### Crystals that contain molybdenum: formation energies

The formation energies given here for 7 crystals that contain molybdenum are computed values. They come from PBE calculations carried out with CP2K. The mean atomic mass is derived from the formula of each crystal. It is not an output of the calculations.

| crystal | structure | mean atomic mass (u) | formation energy (eV/atom) |
|---|---|---|---|
| La3Mo2N3O4 | Immm | 59.55 | -1.98 |
| Ta2W2Mo | I4mm | 165.11 | -0.13 |
| W3MoSi8 | Cmmm | 72.68 | -0.33 |
| WMoSi4 | P4/mmm | 65.36 | -0.44 |
| Hf3Mo3CN5 | P3m1 | 75.45 | -0.95 |
| WMo2 | Fmmm | 125.25 | 0.00 |
| NbWMo2Ge8 | Pmmm | 87.47 | -0.11 |

Crystals with a higher formation energy tend to have a higher mean atomic mass. The trend is not strict. An example against the trend is W3MoSi8. Its formation energy of -0.33 eV/atom exceeds the -0.95 eV/atom of Hf3Mo3CN5. Its mean atomic mass of 72.68 u is nonetheless lower than that of Hf3Mo3CN5, which is 75.45 u. The formation energy of WMo2 is the highest in this set, at 0.00 eV/atom. At the other end, La3Mo2N3O4 has a formation energy of -1.98 eV/atom.